Computed distance to the site's neighbours and change in volume per atom for point defects in crystals that contain indium

This report covers 12 point defects in crystals that contain indium. Their distance to the site's neighbours and change in volume per atom were obtained from PBEsol calculations carried out in the unnamed plane-wave code and are given in the following table.

| crystal | crystal structure | defect | mean distance to neighbours (Å) | change in volume (%) |
|---|---|---|---|---|
| LiInTe2 | I-42d | Na-doped, cell of 32 atoms | 2.9499 | 2.2 |
| GaIn2AsN2 | Imm2 | O-doped, cell of 30 atoms | 2.3486 | 2.0 |
| InP | wurtzite | 5.56% Sb | 2.7443 | 1.8 |
| In2Pt | antifluorite | 6.25% Sn | 2.9630 | 1.6 |
| In4Te3 | R-3m | 16.7% Cl | 3.1280 | 1.1 |
| GaIn | CsCl type | Zn-doped, cell of 32 atoms | 2.9901 | -0.4 |
| In6SbAsP4 | C222 | Cd-doped, cell of 24 atoms | 2.6123 | -0.5 |
| Ga3InP4 | Amm2 | Mg-doped, cell of 32 atoms | 2.4558 | -0.5 |
| Mg2InSbN4 | Pmn2_1 | Ge-doped, cell of 32 atoms | 1.8812 | -1.6 |
| Li4In2CoCu | R3m | Ni-doped, cell of 32 atoms | 2.5783 | -1.6 |
| AgInTe2 | I-42d | As-doped, cell of 32 atoms | 2.5624 | -1.7 |
| In | I4/mmm | 12.5% Gd | 3.2814 | -2.2 |

Within this set of crystals, the distance to the site's neighbours gives no reliable indication of the change in volume per atom. For Na-doped LiInTe2 and Zn-doped GaIn, the distances to the site's neighbours agree closely, at 2.9499 Å and 2.9901 Å, whereas the changes in volume per atom, 2.2 % and -0.4 %, are clearly distinct.